# Point defects in crystals that contain iridium: maximum shift of a host atom and defect formation energy

The table lists maximum shift of a host atom and defect formation energy for 16 point defects in crystals that contain iridium. All values were calculated at the SevenNet-l3i5 level with SevenNet 0.13.0.

| crystal | crystal structure | defect | max. shift of a host atom (Å) | defect formation energy (eV) |
|---|---|---|---|---|
| LaIrSi3 | I4mm | O interstitial, cell of 26 atoms | 0.4 | -2.292 |
| Ti3Ir | Pm-3n | Ir-on-Ti antisite, cell of 32 atoms | 0.1 | -2.050 |
| Li2IrReO6 | R3 | Li interstitial, cell of 41 atoms | 0.5 | -1.765 |
| IrO2 | P4_2/mnm | H interstitial, cell of 25 atoms | 0.2 | -0.113 |
| LiBeCuIr | F-43m | Be-on-Ir antisite, cell of 32 atoms | 0.1 | 1.056 |
| IrRu | WC type | H interstitial, cell of 37 atoms | 0.1 | 1.141 |
| Al4CoCu2Ir | Cmm2 | Al-on-Co antisite, cell of 32 atoms | 0.2 | 1.209 |
| Ir6Ru | C2/m | Ir vacancy (next to 9 Ir and 3 Ru), cell of 27 atoms | 0.1 | 1.307 |
| Ni5Pt2IrSi8 | Pm | Pt vacancy (next to 1 Ir, 2 Ni, 1 Pt and 6 Si), cell of 31 atoms | 0.2 | 1.885 |
| ZrTaIr2Si2 | Pmn2_1 | Ir-on-Zr antisite, cell of 24 atoms | 0.1 | 2.057 |
| Nb3Ir | Pm-3n | Ir vacancy, cell of 31 atoms | 0.0 | 2.175 |
| Sc4Ir7Si6 | Im-3m | Ir vacancy (6-fold site), cell of 33 atoms | 0.1 | 2.640 |
| La2CuIr4Si3 | P-4m2 | Si vacancy (5-fold site), cell of 29 atoms | 0.6 | 3.223 |
| Rb2IrF6 | P-3m1 | F vacancy, cell of 26 atoms | 0.3 | 3.566 |
| Ir | fcc | Ir interstitial, cell of 28 atoms | 0.4 | 8.678 |
| TiIrO4 | P-42_1m | Ti vacancy, cell of 23 atoms | 0.2 | 9.538 |

No clear dependence of maximum shift of a host atom on defect formation energy is apparent in these data. Defect formation energy ranges from -2.292 eV for the O interstitial in LaIrSi3 to 9.538 eV for the Ti vacancy in TiIrO4. The defects are neutral. Their energies refer to atoms exchanged with the pure elements.